For 13 crystals that contain nitrogen, the mean nearest-neighbour distance, density and formation energy were calculated with r2SCAN using VASP 6.6.1, and the results are collected in the table below.

| crystal | structure | mean nearest-neighbour distance (Å) | density (g/cm³) | formation energy (eV/atom) |
|---|---|---|---|---|
| Ta3W3N4 | P4mm | 2.188 | 16.3 | -0.76 |
| NbMo2N3 | P-3m1 | 2.187 | 8.8 | -0.74 |
| ZrNbMo2N4 | P4/mmm | 2.181 | 8.3 | -0.87 |
| ThNCl | P4/nmm | 2.633 | 8.0 | -2.47 |
| TiNb2N3 | I4/mmm | 2.129 | 7.4 | -1.43 |
| Na3Ga2Tl3N6 | P-6 | 2.058 | 6.9 | 0.38 |
| ZrTiN2 | C2 | 2.161 | 6.4 | -1.92 |
| ZnGe2SnN4 | Cm | 1.900 | 5.9 | 0.05 |
| YScGaN3 | C2/m | 2.111 | 5.6 | -1.38 |
| HfSi5N8 | R-3m | 1.840 | 5.6 | -1.08 |
| Al2Ga2InN5 | R3m | 1.931 | 5.3 | -0.89 |
| YAl5N6 | P2/m | 2.033 | 4.5 | -1.39 |
| AlB3AsN3 | Cm | 1.586 | 3.5 | -0.61 |

On the whole, the mean nearest-neighbour distance tends to rise with the density. The tendency does not hold for HfSi5N8 and YAl5N6. The density is 5.6 g/cm³ for HfSi5N8 and 4.5 g/cm³ for YAl5N6, while the mean nearest-neighbour distance is 1.840 Å and 2.033 Å respectively, so the mean nearest-neighbour distance of HfSi5N8 is smaller. In terms of mean nearest-neighbour distance, the extremes are ThNCl (2.633 Å) and AlB3AsN3 (1.586 Å).